**Selenium-doped crystals: computed substitution energy, density of states near the Fermi level, change in volume per atom and distance to the site's neighbours**

We look at 6 selenium-doped crystals in this table. The substitution energy, density of states near the Fermi level, change in volume per atom and distance to the site's neighbours were calculated with r2SCAN+rVV10, using the unnamed plane-wave code.

```json
[
  {"crystal": "SiSnTe", "crystal structure": "P4/nmm", "defect": "Se-doped, cell of 24 atoms", "substitution energy (eV)": -0.416, "DOS within 0.4 eV of the Fermi level (states/eV per atom)": 0.36, "change in volume (%)": -1.2, "mean distance to neighbours (Å)": 2.85},
  {"crystal": "Ge3Bi2Te6", "crystal structure": "R3m", "defect": "Se-doped, cell of 33 atoms", "substitution energy (eV)": -0.336, "DOS within 0.4 eV of the Fermi level (states/eV per atom)": 0.19, "change in volume (%)": -0.8, "mean distance to neighbours (Å)": 3.14},
  {"crystal": "Ge2Sb2Te5", "crystal structure": "P-3m1", "defect": "Se-doped, cell of 36 atoms", "substitution energy (eV)": -0.174, "DOS within 0.4 eV of the Fermi level (states/eV per atom)": 0.19, "change in volume (%)": -0.5, "mean distance to neighbours (Å)": 3.08},
  {"crystal": "TaS2", "crystal structure": "R3m", "defect": "Se-doped, cell of 24 atoms", "substitution energy (eV)": 0.463, "DOS within 0.4 eV of the Fermi level (states/eV per atom)": 0.46, "change in volume (%)": 1.2, "mean distance to neighbours (Å)": 2.62},
  {"crystal": "WN", "crystal structure": "WC type", "defect": "Se-doped, cell of 36 atoms", "substitution energy (eV)": 4.383, "DOS within 0.4 eV of the Fermi level (states/eV per atom)": 0.48, "change in volume (%)": 3.9, "mean distance to neighbours (Å)": 2.42},
  {"crystal": "Ti2AlN", "crystal structure": "P6_3/mmc", "defect": "Se-doped, cell of 32 atoms", "substitution energy (eV)": 5.115, "DOS within 0.4 eV of the Fermi level (states/eV per atom)": 0.44, "change in volume (%)": 4.5, "mean distance to neighbours (Å)": 2.32}
]
```

Among the crystals that contain tellurium, 3 in all, the mean density of states near the Fermi level is 0.25 states/eV per atom. Among the others it is 0.46 states/eV per atom. In most cases a larger distance to the site's neighbours goes with a lower density of states near the Fermi level. The tendency does not always hold. For Se-doped TaS2 the distance to the site's neighbours is 2.62 Å, for Se-doped Ti2AlN it is 2.32 Å. The density of states near the Fermi level of Se-doped TaS2 is 0.46 states/eV per atom, which is higher than the 0.44 states/eV per atom of Se-doped Ti2AlN.

A note on the defects: they carry no charge, and their energies assume atoms are exchanged with the pure elements.